### Aluminium vacancies: defect formation energy and density of states near the Fermi level

The table lists the defect formation energy and density of states near the Fermi level of 16 aluminium vacancies. All values were calculated with PBEsol in Quantum ESPRESSO.

```
crystal	crystal structure	defect	defect formation energy (eV)	DOS within 0.4 eV of the Fermi level (states/eV per atom)
MgAl2	cubic Laves	Al vacancy, cell of 47 atoms	0.68	0.434
Ti4Nb3Al9	P4/mmm	Al vacancy (next to 8 Al and 4 Ti), cell of 31 atoms	1.37	0.651
Al8CdCu3	Cmmm	Al vacancy (next to 6 Al, 1 Cd and 3 Cu), cell of 23 atoms	0.87	0.314
Al8Cd2NiPt	P2/m	Al vacancy (next to 3 Cd and 1 Pt), cell of 23 atoms	0.40	0.370
TiTaAl2	Amm2	Al vacancy (next to 4 Al, 6 Ta and 2 Ti), cell of 23 atoms	3.05	0.749
Al5Ag3	Amm2	Al vacancy (site 1 of 4), cell of 31 atoms	0.61	0.335
AlNi	CsCl type	Al vacancy, cell of 31 atoms	1.44	0.471
Al2Ga2AsN3	Pm	Al vacancy (3-fold site), cell of 31 atoms	2.82	0.155
Ba3Al2Si2	Immm	Al vacancy, cell of 34 atoms	1.53	0.560
Al	hcp	Al vacancy, cell of 35 atoms	0.81	0.450
Al4PN3	P3m1	Al vacancy (site 4 of 4), cell of 31 atoms	3.75	0.127
Al4In2PN5	P3m1	Al vacancy (site 4 of 4), cell of 35 atoms	1.61	0.065
AlFe3N4	R3m	Al vacancy, cell of 31 atoms	5.77	0.660
TiAlCoRh	P4mm	Al vacancy, cell of 31 atoms	2.37	0.548
AlAuO2	R-3m	Al vacancy, cell of 27 atoms	7.71	0.263
MnAlGe	P4/nmm	Al vacancy, cell of 23 atoms	1.42	0.471
```

The density of states near the Fermi level and the defect formation energy show no clear relation in this table. Among these crystals, 3 contain titanium. Their mean density of states near the Fermi level is 0.649 states/eV per atom. For the rest it is 0.360 states/eV per atom. In this table, the density of states near the Fermi level of the Al vacancy in TiTaAl2 is the highest, at 0.749 states/eV per atom. That of the Al vacancy in Al4In2PN5 is the lowest, at 0.065 states/eV per atom. The density of states near the Fermi level of the Al vacancy in Ti4Nb3Al9 (0.651 states/eV per atom) is close to that of the Al vacancy in AlFe3N4 (0.660 states/eV per atom). The defect formation energy is not. It is 1.37 eV for the Al vacancy in Ti4Nb3Al9 and 5.77 eV for the Al vacancy in AlFe3N4. Defects here are neutral. Their energies refer to the pure elements as the source and sink of atoms.